For 11 crystals that contain molybdenum, the mean nearest-neighbour distance, formation energy and density of states near the Fermi level were calculated with r2SCAN+D3(BJ)+SOC using the unnamed plane-wave code, and the results are gathered in the following table.

```
crystal    structure  mean nearest-neighbour distance (Å)  formation energy (eV/atom)  DOS within 0.2 eV of the Fermi level (states/eV per atom)
Nb2Mo3        I4/mmm                                2.737                     −0.1331                                                        0.5
Ta2Mo3        I4/mmm                                2.734                     −0.2048                                                        0.5
W2Mo3         I4/mmm                                2.723                      0.0013                                                        0.5
Al2WMo5        P-4m2                                2.534                     −0.2289                                                        0.4
Mo3B2         P4/mbm                                2.184                     −0.4177                                                        0.5
ZrMoN2         P-6m2                                2.182                     −1.0620                                                        0.4
HfTi2MoN4       Pmm2                                2.137                     −1.5479                                                        0.5
TiMoN2         P-6m2                                2.131                     −1.1504                                                        0.5
Ti2RuMoN2       Imm2                                2.068                     −0.9094                                                        0.3
Ti2NbMoN2       Imm2                                2.052                     −1.0564                                                        0.6
Ti2VMoN2        Imm2                                1.999                     −1.0766                                                        0.6
```

- As a rough tendency, rather than a strict rule, the mean nearest-neighbour distance is larger for those crystals whose formation energy is higher.
- The comparison between Ti2NbMoN2 and HfTi2MoN4 does not fit this picture. The formation energy of Ti2NbMoN2 is −1.0564 eV/atom, higher than the −1.5479 eV/atom of HfTi2MoN4, but the mean nearest-neighbour distance of Ti2NbMoN2 is smaller, at 2.052 Å compared with 2.137 Å.
- Another case runs against the trend. Although the formation energy of Ti2RuMoN2 is higher than that of ZrMoN2 (−0.9094 eV/atom versus −1.0620 eV/atom), the mean nearest-neighbour distance of Ti2RuMoN2 is smaller, at 2.068 Å compared with 2.182 Å.
- The largest mean nearest-neighbour distance in the table is found for Nb2Mo3, namely 2.737 Å, and the smallest for Ti2VMoN2, namely 1.999 Å.